Calculated volume per atom and density for crystals of two elements

Listed below are the volume per atom and density of 8 crystals of two elements. The values were calculated with GPAW at the PBEsol+D3(BJ) level. Mean atomic masses were obtained from the formulae rather than from the calculations.

```
crystal              volume per atom (Å³)  mean atomic mass (u)  density (g/cm³)
Li2S (antifluorite)                  14.3                  15.3              1.8
CrB2 (P6/mmm)                         7.3                  24.5              5.6
FeO (rock salt)                       9.5                  35.9              6.3
Al3Cu (P4/mmm)                       14.2                  36.1              4.2
CuO (WC type)                         9.1                  39.8              7.3
Ti3Nb (Cu3Au type)                   16.1                  59.1              6.1
NbRu (P4/mmm)                        15.0                  97.0             10.8
PdTe2 (CdI2 type)                    22.7                 120.5              8.8
```

Crystals with a higher mean atomic mass tend to show a larger volume per atom as well. An exception is provided by CuO and Li2S: CuO has the higher mean atomic mass (39.8 u against 15.3 u), yet its volume per atom is smaller (9.1 Å³ against 14.3 Å³). The largest volume per atom is found for PdTe2 (22.7 Å³), the smallest for CrB2 (7.3 Å³).